# Calculated gap between filled and empty levels and change in volume per atom: point defects in crystals that contain thorium

The gap between filled and empty levels and change in volume per atom in the following table are calculated values. They were obtained with r2SCAN in the unnamed plane-wave code for 10 point defects in crystals that contain thorium.

| crystal | crystal structure | defect | gap between filled and empty levels (eV) | change in volume (%) |
|---|---|---|---|---|
| ThO2 | fluorite | N-doped, cell of 24 atoms | 0.00 | 0.5 |
| ThS2 | Pnma | As-doped, cell of 24 atoms | 0.00 | 0.8 |
| Th2BrN2Cl | P2_1/m | Se-doped, cell of 24 atoms | 0.00 | -0.8 |
| Th2SiGeO8 | I-4m2 | In-doped, cell of 48 atoms | 0.00 | 1.8 |
| ThGa2 | I4_1/amd | 25% In, +1.6% biaxial strain in the (001) plane | 0.00 | 4.4 |
| ThPdSn | half-Heusler | Zr-doped, cell of 24 atoms | 0.44 | -2.1 |
| ThTi2O6 | C2/c | 25% In | 0.56 | 3.6 |
| ThPtSn | half-Heusler | Zr-doped, cell of 24 atoms | 0.86 | -2.1 |
| ThSnI6 | P-31c | Zr-doped, cell of 32 atoms | 1.46 | -2.2 |
| ThCN | C2/m | Zr-doped, cell of 24 atoms | 1.62 | -3.2 |

If you split the table into the 3 crystals that contain tin and the rest, the mean gap between filled and empty levels is 0.92 eV for the first group and 0.31 eV for the second. As a tendency, a crystal with a larger gap between filled and empty levels has a smaller change in volume per atom. One exception is ThTi2O6 with 25% In, whose gap between filled and empty levels of 0.56 eV is larger than the 0.00 eV of Se-doped Th2BrN2Cl, whilst its change in volume per atom, 3.6 %, is larger than -0.8 %.